This table collects 6 crystals of space group P-6m2. Their minimum direct gaps were calculated with GPAW at the PBE level. The geometries going into these calculations come from a prior relaxation with rVV10. The mean atomic mass is not a calculated result. It follows directly from the formula.

```
crystal  minimum direct gap (eV)  mean atomic mass (u)
AlN                         2.07                 20.49
GeSiC2                      1.51                 31.18
BeSnS2                      1.25                 47.96
W3MoSe8                     1.12                106.60
BePbS2                      1.06                 70.08
W3MoTe8                     0.78                139.02
```

At the upper end of the minimum direct gap range is AlN, with 2.07 eV. At the lower end is W3MoTe8, with 0.78 eV. The mean atomic mass mostly runs against the minimum direct gap: when the minimum direct gap is larger, the mean atomic mass is usually lower. One exception is W3MoSe8. Its minimum direct gap is larger than that of BePbS2 (1.12 eV against 1.06 eV), yet its mean atomic mass is higher (106.60 u against 70.08 u).